## Calculated formation energy, net spin moment per atom, density and volume per atom of crystals that contain tellurium

The formation energy, net spin moment per atom, density and volume per atom listed here for 9 crystals that contain tellurium are calculated values (PBE+D3(BJ), VASP).

```
crystal       structure  formation energy (eV/atom)  net moment per atom (μB)  density (g/cm³)  volume per atom (Å³)
Fe4Te3S            Amm2                     −0.1486                      0.91              6.8                 19.34
Fe4Te3S            P4mm                     −0.1741                      0.56              6.8                 19.39
VPt2Te6            C2/m                     −0.3099                      0.22              9.0                 24.62
Re2W2Te3SeS4         Pm                     −0.3378                      0.02              9.2                 20.03
VWTe2Se2           P3m1                     −0.3885                      0.14              8.3                 21.69
V2W2TeSe7          P3m1                     −0.5532                      0.14              7.9                 20.07
V2TeSe3          Pmn2_1                     −0.5840                      0.28              6.3                 20.41
V3WTeSe7           P3m1                     −0.6003                      0.22              7.0                 19.97
LaCeTeI2            R3m                     −1.5791                      0.24              6.0                 36.44
```

Re2W2Te3SeS4 has the highest density in the table (9.2 g/cm³), and LaCeTeI2 has the lowest density (6.0 g/cm³). In this table, a larger net spin moment per atom usually comes with a lower density. An exception: Fe4Te3S (Amm2) has a larger net spin moment per atom than LaCeTeI2 (0.91 μB against 0.24 μB), yet its density is higher (6.8 g/cm³ against 6.0 g/cm³). VPt2Te6 is another exception: its net spin moment per atom is larger than that of V2W2TeSe7 (0.22 μB against 0.14 μB), yet its density, 9.0 g/cm³, is higher than the 7.9 g/cm³ of V2W2TeSe7.